Table of net spin moment per atom and volume per atom for crystals that contain tin

The table listed the net spin moment per atom and volume per atom of 14 crystals that contain tin, calculated with PBE+U in VASP.

| crystal | structure | net moment per atom (μB) | volume per atom (Å³) |
|---|---|---|---|
| Na10EuSn12 | I-43m | 0.304 | 31.61 |
| Sr2EuAu8Sn3 | Pnnm | 0.504 | 23.88 |
| GdOs4Sn6 | I-42m | 0.000 | 21.85 |
| Eu3Co6Sn5 | Immm | 1.133 | 20.18 |
| Ba2MnSn2O7 | P-42_1m | 0.000 | 19.16 |
| Sr2Co2SnO7 | P-42_1m | 0.000 | 15.87 |
| YCrSnO5 | P-1 | 0.000 | 15.42 |
| La3NiSnO8 | Cmcm | 0.077 | 15.16 |
| SrCoSn2O6 | C2/c | 0.300 | 13.77 |
| Mn3NiSn2O8 | Imma | 0.212 | 12.68 |
| YNiSn2O7 | Cmme | 0.091 | 12.39 |
| MnSn9O20 | C2/m | 0.100 | 12.32 |
| Na2V3SnO8 | Cc | 0.357 | 12.05 |
| Ni3SnO6 | R3 | 0.400 | 10.53 |

The volume per atom of a crystal here gave no useful indication of its net spin moment per atom. The volume per atom ranged from 10.53 Å³ for Ni3SnO6 to 31.61 Å³ for Na10EuSn12.